# Crystals that contain arsenic: minimum direct gaps

We ran PBEsol calculations in GPAW on 9 crystals that contain arsenic, and what you see in the table are the resulting minimum direct gaps. The structures weren't relaxed again. They had been relaxed with r2SCAN before. The mean atomic mass isn't something we calculated. It follows directly from the formula.

| crystal | minimum direct gap (eV) | mean atomic mass (u) |
|---|---|---|
| Ga4As3P (Amm2) | 0.73 | 66.83 |
| AlInAsP (Pmn2_1) | 1.18 | 61.92 |
| AlIn5As2P4 (P3m1) | 0.18 | 72.90 |
| LiMgAs (half-Heusler) | 1.59 | 35.39 |
| Ga6Sb2AsP3 (C2) | 0.37 | 69.14 |
| Al2BAsP2 (I-4m2) | 0.83 | 33.61 |
| B2AsP (P-4m2) | 1.39 | 31.88 |
| NbAsO4 (P-1) | 2.05 | 38.64 |
| MgSiAs2 (I-42d) | 1.16 | 50.56 |

For minimum direct gap, the two ends are NbAsO4 at 2.05 eV and AlIn5As2P4 at 0.18 eV. Now compare minimum direct gap with mean atomic mass: crystals with a larger minimum direct gap mostly have a lower mean atomic mass. Not every crystal fits, though. AlInAsP has a minimum direct gap of 1.18 eV against 0.83 eV for Al2BAsP2, but its mean atomic mass, at 61.92 u, is higher than the 33.61 u of Al2BAsP2. Take the 6 crystals that contain phosphorus. Their mean minimum direct gap is 0.78 eV. For the remaining crystals it's 1.60 eV.